### Table of crystals of two elements with their computed volume per atom and density

For 8 crystals of two elements we calculated the volume per atom and density with revPBE+D4 in the unnamed plane-wave code, and the table collects the results.

| crystal | volume per atom (Å³) | density (g/cm³) |
|---|---|---|
| ZrSe2 (CdI2 type) | 24.57 | 5.61 |
| MoSe2 (P6_3/mmc) | 19.34 | 7.27 |
| CeO2 (fluorite) | 13.35 | 7.14 |
| Cu3Au (Cu3Au type) | 12.83 | 12.54 |
| ZnO (wurtzite) | 11.99 | 5.63 |
| HfO2 (P2_1/c) | 11.62 | 10.03 |
| GaN (zinc blende) | 11.22 | 6.20 |
| BN (wurtzite) | 5.82 | 3.54 |

Sorting by volume per atom tells you little about the density. The two don't follow each other in any obvious way in this set. The rule to keep in mind is simple: density equals mean atomic mass over volume per atom. If the mass is in u and the volume in Å³, a factor of 1.6605 converts the result to g/cm³.